# Work function and density of states near the Fermi level for a set of films that contain nickel

LDA calculations in Quantum ESPRESSO 7.5 gave the work function and density of states near the Fermi level listed here for 7 films that contain nickel.

| crystal | crystal structure | film | work function (eV) | DOS within 0.2 eV of the Fermi level (states/eV per atom) |
|---|---|---|---|---|
| Ni2CuRu(101) | – | 8 Å, Ru at the surface | 5.7 | 1.487 |
| NiRhRu2(100) | – | 8 Å, Rh at the surface | 5.6 | 1.425 |
| NiRu(100) | – | 8 Å, Ni at the surface | 5.4 | 1.417 |
| NiRu2(111) | – | 13 Å, Ni at the surface | 5.1 | 1.471 |
| CdNiPt2(010) | C2/m | 8.3 Å | 5.0 | 1.437 |
| NiCu(001) | C2/m | 12.6 Å | 5.0 | 1.172 |
| TiNi(001) | Cmcm | 18.4 Å | 4.1 | 0.795 |

Broadly, work function and density of states near the Fermi level rise together, so a larger work function usually means a higher density of states near the Fermi level. The trend fails for NiRhRu2(100) against NiRu2(111). With the larger work function (5.6 eV against 5.1 eV), NiRhRu2(100) has the lower density of states near the Fermi level (1.425 states/eV per atom against 1.471 states/eV per atom). Of all entries, Ni2CuRu(101) has the highest density of states near the Fermi level, at 1.487 states/eV per atom, while TiNi(001) has the lowest, at 0.795 states/eV per atom.